## Computed band gaps of selected crystals that contain sulfur

For 10 crystals that contain sulfur, the band gaps given here were calculated with SCAN, using VASP. The crystal structures had been relaxed with rVV10 before these calculations were performed. No calculation enters the mean atomic mass, which is determined by the formula of each crystal.

```
crystal,structure,band gap (eV),mean atomic mass (u)
Ga2GeBi2S7,P-3m1,0.00,71.20
NaSbTeS,Pmm2,0.00,76.10
Sc2Ge2Se2S3,P3m1,1.15,54.37
TlSbTeS,Pmm2,0.00,121.45
Zr2MoSnS8,P2/m,0.00,54.47
ZrPtS4,C2/m,0.68,69.09
Sc2Ge2Se3S2,P-3m1,1.04,59.58
Sc2Ge2S5,P-3m1,1.23,43.94
Sc2Ge2SeS4,P3m1,1.15,49.15
PtSn3S8,P-3m1,0.81,67.31
```

- For the subset of 4 crystals that contain scandium, the average band gap amounts to 1.14 eV, whereas the other crystals give an average of 0.25 eV.
- The band gap and the mean atomic mass tend to move in opposite directions: where the band gap is larger, the mean atomic mass is mostly lower.
- ZrPtS4 and Zr2MoSnS8 illustrate that the relation is not strict: ZrPtS4 has the larger band gap of the two (0.68 eV against 0.00 eV), yet the higher mean atomic mass (69.09 u against 54.47 u).